Crystals that contain tin compared by minimum direct gaps

This table gives calculated minimum direct gaps of 11 crystals that contain tin. The calculations were done with PBEsol in PySCF. Before these calculations, the structures were relaxed with PBE. The mean atomic mass needs no calculation, since it follows from each formula.

```
crystal                    mean atomic mass (u)  minimum direct gap (eV)
SnPb5Se2S4 (C2/m)                        120.07                    0.164
GeSn3O8 (Cmmm)                            46.40                    0.356
SnO2 (P4_2/mnm)                           50.24                    0.395
BaSnO3 (cubic perovskite)                 60.81                    0.621
SnO2 (P4_2/nmc)                           50.24                    0.666
SnS (Pnma)                                75.38                    0.979
Si9Sn (I-4)                               37.15                    1.117
SnS2 (Fd-3m)                              60.94                    1.204
SnO2 (P3_221)                             50.24                    1.823
ZrHfSn2O8 (Cmm2)                          52.93                    2.315
Rb2SnCl6 (Fm-3m)                          55.82                    2.397
```

The minimum direct gap ranges from 0.164 eV for SnPb5Se2S4 to 2.397 eV for Rb2SnCl6. No consistent trend connects the mean atomic masses to the minimum direct gaps in this set.